The table below lists the energy above the bulk, band gap and ionisation energy of 7 sheets that contain selenium, calculated with rVV10 in Quantum ESPRESSO 7.5.

| crystal | form | energy above the bulk (J/m²) | band gap (eV) | ionisation energy (eV) |
|---|---|---|---|---|
| GeSe | 2 layers | 0.5 | 1.1 | 4.804 |
| Ge2SeS | single layer | 0.5 | 1.4 | 4.869 |
| WSe2 | 3 layers | 0.5 | 1.1 | 5.035 |
| PbAs2Te2Se2 | 2 layers | 0.4 | 0.4 | 5.088 |
| MoSe2 | 4 layers | 0.5 | 0.9 | 5.223 |
| Sc2TeSe2 | single layer | 0.3 | 1.0 | 5.750 |
| PtGeSe2S2 | 2 layers | 0.5 | 0.9 | 5.877 |

The ionisation energy mostly falls as the band gap rises. Sc2TeSe2 and PbAs2Te2Se2 go against this: Sc2TeSe2 has a band gap of 1.0 eV and PbAs2Te2Se2 one of 0.4 eV, but the ionisation energy is 5.750 eV for Sc2TeSe2 and 5.088 eV for PbAs2Te2Se2, so that of Sc2TeSe2 is higher. Averaged over the 3 crystals that contain germanium, the band gap is 1.1 eV. For the rest it is 0.9 eV. Ge2SeS has the largest band gap in the table, at 1.4 eV, and PbAs2Te2Se2 the smallest, at 0.4 eV.